**Computed Poisson's ratio, Debye temperature and formation energy of crystals that contain indium**

The table lists Poisson's ratio, Debye temperature and formation energy for 14 crystals that contain indium. We compute every value with PET-MAD-S 1.6, running UPET 0.3.1.

```
crystal,structure,Poisson's ratio,elastic Debye temperature (K),formation energy (eV/atom)
Sc3In2N5,I4/mmm,0.2245,664.35,-1.286
Li2In2SeS3,C2,0.3054,252.22,-1.135
Sc3GaIn2N6,P2/m,0.2699,618.22,-1.080
Al2InN3,Immm,0.2492,759.60,-0.806
InSe,rock salt,0.3153,210.45,-0.556
GaInP2,P-4m2,0.2670,346.35,-0.421
Ga2In4As3P3,Cm,0.2750,290.78,-0.386
AgInTe2,I-42d,0.3775,141.07,-0.379
Al3Ga2InSb4P2,C2,0.2637,292.15,-0.316
InHgPt,P3m1,0.4295,125.50,-0.305
Ga3In2As3N2,C2,0.2700,348.60,-0.276
In2Ag9Au,Cmmm,0.3609,194.67,-0.034
InAg6Bi,Pmm2,0.3858,166.35,0.027
AlInBSb3,Cm,0.2596,276.48,0.067
```

If we scan the Debye temperature column, Al2InN3 comes out on top and InHgPt ends up at the bottom. When the Poisson's ratio goes up, the Debye temperature mostly goes down. Ga3In2As3N2 breaks this: its Poisson's ratio is 0.2700 against 0.2596 for AlInBSb3, so it has the higher Poisson's ratio, yet its Debye temperature of 348.60 K is higher than the 276.48 K of AlInBSb3. With 0.2699 for Sc3GaIn2N6 and 0.2670 for GaInP2, the Poisson's ratio barely differs, yet we get 618.22 K and 346.35 K for the Debye temperature.